Exercise: band gaps for crystals that contain phosphorus

The table holds calculated band gaps for 9 crystals that contain phosphorus. The method was G0W0@PBE, and the program was ABINIT. The atomic positions and cells had already been relaxed with LDA. Unlike the other values, the mean atomic mass follows directly from the formula.

```
crystal,structure,band gap (eV),mean atomic mass (u)
In3AsP2,P3m1,0.8,80.2
PdAsP,Cc,0.8,70.8
AlGaSbP,P3m1,0.8,62.4
Ga2AsP,P-4m2,1.7,61.3
GaBSbP,P3m1,1.2,58.3
Al2InP3,P3m1,1.9,43.6
Al2AsP,P-4m2,1.9,40.0
Al2GaP3,P3m1,2.2,36.1
LiZnP,half-Heusler,1.8,34.4
```

AlGaSbP and Ga2AsP have nearly the same mean atomic mass, 62.4 u and 61.3 u. Their band gap differs clearly: 0.8 eV against 1.7 eV. There is a trend. A higher mean atomic mass tends to go with a smaller band gap. The trend fails for Al2InP3 and LiZnP. Their mean atomic mass values are 43.6 u and 34.4 u. Their band gap values are 1.9 eV and 1.8 eV. The band gap of Al2InP3 is larger, although its mean atomic mass is higher.